Computed effective electron mass and density for a set of crystals that contain boron

Here the calculated effective electron mass and density are shown for 10 crystals that contain boron. The values come from rev-vdW-DF2 calculations carried out in CP2K 2026.2.

```
crystal	electron mass (mₑ)	density (g/cm³)
InBN2 (R3m)	0.110	5.91
AuBS2 (I-42d)	0.213	7.04
B3Sb2As (Imm2)	0.296	5.70
InBN2 (I-42d)	0.312	6.48
BP (wurtzite)	0.342	2.95
B2Te5 (I4/m)	0.353	5.79
AlB2PN2 (I-4m2)	0.358	3.15
LiBS2 (I-42d)	0.421	2.31
BN (P6_3/mmc)	0.527	2.29
BN (P-6m2)	0.812	2.32
```

Looking at the density column, AuBS2 comes out on top with 7.04 g/cm³ and BN (P6_3/mmc) at the bottom with 2.29 g/cm³. The effective electron mass mostly runs against the density, so that a higher density tends to come with a smaller effective electron mass. InBN2 (R3m) and AuBS2 are one counterexample. The density of AuBS2 (7.04 g/cm³) is higher than that of InBN2 (R3m) (5.91 g/cm³), but the effective electron mass of AuBS2 (0.213 mₑ) is larger than that of InBN2 (R3m) (0.110 mₑ).